**A table of crystals of space group P4/mmm with their elastic constant C12 and minimum optical phonon frequency**

In this exercise we examine 8 crystals of space group P4/mmm. The table reports their elastic constant C12 and minimum optical phonon frequency, each calculated with HSE06 as implemented in the unnamed code.

```
crystal   C12 (GPa)  min. optical phonon at Γ (cm⁻¹)
Nb5WMo4       160.0                             43.0
TiAlPt2       127.6                             79.8
La2CdCu        40.6                             72.3
InMo3         148.8                            121.8
TiAl5Ir        56.0                            140.0
AlCu2W        119.5                            132.0
V3Mo          278.4                            211.0
Ca2Ti2O5      167.4                           -418.5
```

The minimum optical phonon frequency ranges from -418.5 cm⁻¹ for Ca2Ti2O5 to 211.0 cm⁻¹ for V3Mo. No clear tendency links the minimum optical phonon frequency with the elastic constant C12 in this set of crystals. The phonon frequencies in the table include negative values. These correspond to imaginary frequencies, so the structure cannot be regarded as stable in this form.